# Bulk modulus, Drude plasma energy and electron mean free path at 300 K of crystals of space group Amm2 that contain nitrogen: Calculated Values

Calculated with PBEsol in the unnamed plane-wave code, the bulk modulus, Drude plasma energy and electron mean free path at 300 K of 6 crystals of space group Amm2 that contain nitrogen are collected in the table below.

| crystal | bulk modulus (GPa) | Drude plasma energy (eV) | electron mean free path at 300 K (nm) |
|---|---|---|---|
| VW2CN2 | 381.7 | 4.38 | 8.2 |
| ZrTi3N2 | 208.1 | 3.66 | 5.3 |
| NbW2CN2 | 377.4 | 4.34 | 5.9 |
| HfTi3N2 | 213.3 | 3.78 | 5.7 |
| TiTa2N3 | 323.8 | 3.41 | 5.3 |
| TaW2CN2 | 386.4 | 4.27 | 5.0 |

The bulk modulus ranges from 208.1 GPa for ZrTi3N2 to 386.4 GPa for TaW2CN2. Crystals with a higher Drude plasma energy mostly have a higher bulk modulus as well.

Compare VW2CN2 with TaW2CN2: the Drude plasma energy is 4.38 eV against 4.27 eV, while the bulk modulus is 381.7 GPa against 386.4 GPa, so VW2CN2 has the lower bulk modulus despite the higher Drude plasma energy. The 3 crystals that contain titanium have a mean bulk modulus of 248.4 GPa, the others one of 381.8 GPa. Replacing one element by the next heavier one in its group does not shift the bulk modulus steadily: VW2CN2 381.7 GPa, NbW2CN2 377.4 GPa, TaW2CN2 386.4 GPa.